### Computed lattice parameter b and band gap of selected crystals of space group Cc that contain silicon

Calculated values of lattice parameter b and band gap are given below for 10 crystals of space group Cc that contain silicon. All were obtained with PBE in the unnamed plane-wave code.

```
crystal         b (Å)  band gap (eV)
SiGeN2O        9.1419           3.48
Si2GeN4        9.3978           3.18
Ge2SiN4        9.5274           2.33
HfSi2N4        9.6907           1.88
ZrSi2N4        9.7348           1.79
GaCuSiO4      10.7269           0.74
NiPtSi2       10.8229           0.00
Si3Ge3N8      13.9333           3.08
Cs3La3Si2Br4  14.0808           0.70
Cs3La3Si2I4   14.5203           0.64
```

For Cs3La3Si2I4, a lattice parameter b of 14.5203 Å is obtained, the largest in the table. The smallest, 9.1419 Å, is obtained for SiGeN2O. On the whole, the band gap is smaller where the lattice parameter b is larger, although the tendency is not strict. The tendency does not hold for Si3Ge3N8 compared with ZrSi2N4. With lattice parameter b values of 13.9333 Å and 9.7348 Å, their band gaps are 3.08 eV and 1.79 eV, so the band gap of Si3Ge3N8 is larger. For Si3Ge3N8 (13.9333 Å) and Cs3La3Si2Br4 (14.0808 Å), the lattice parameter b is nearly the same, whereas the band gap is 3.08 eV for the former and 0.70 eV for the latter.